### Table of work function, density of states near the Fermi level and maximum atomic spin moment for films that contain vanadium

The work function, density of states near the Fermi level and maximum atomic spin moment in this table belong to 8 films that contain vanadium and result from calculations with r2SCAN in the unnamed plane-wave code.

| crystal | crystal structure | film | work function (eV) | DOS within 0.2 eV of the Fermi level (states/eV per atom) | max. spin moment of an atom (μB) |
|---|---|---|---|---|---|
| VNi4Si2Ge(100) | – | 9 Å, V at the surface | 4.1 | 0.437 | 2.01 |
| VPt3(111) | Cu3Au type | 11.3 Å | 5.1 | 1.022 | 1.86 |
| TiVGe4(110) | F222 | 8.5 Å | 4.0 | 0.431 | 1.78 |
| V4SeO7(110) | – | 13 Å, Se at the surface | 5.6 | 0.341 | 1.20 |
| VO2(110) | rutile | 12.8 Å | 5.7 | 0.291 | 1.09 |
| HfVO4(010) | Cmmm | 13.2 Å | 5.3 | 0.154 | 0.88 |
| Sr2VO4(001) | I4/mmm | 6.3 Å | 2.0 | 0.371 | 0.77 |
| Zr3VW2C6(11-20) | – | 9 Å, V at the surface | 3.4 | 0.261 | 0.62 |

The maximum atomic spin moment is largest for VNi4Si2Ge(100), at 2.01 μB, and smallest for Zr3VW2C6(11-20), at 0.62 μB. You can see a tendency for the maximum atomic spin moment to be larger where the density of states near the Fermi level is higher. Compare Sr2VO4(001) and VO2(110): the density of states near the Fermi level is 0.371 states/eV per atom for Sr2VO4(001) and 0.291 states/eV per atom for VO2(110), while the maximum atomic spin moment is 0.77 μB and 1.09 μB. So Sr2VO4(001) has the higher density of states near the Fermi level but a smaller maximum atomic spin moment. If you average the maximum atomic spin moment over the 4 crystals that contain oxygen, you get 0.98 μB. For the remaining crystals you get 1.57 μB.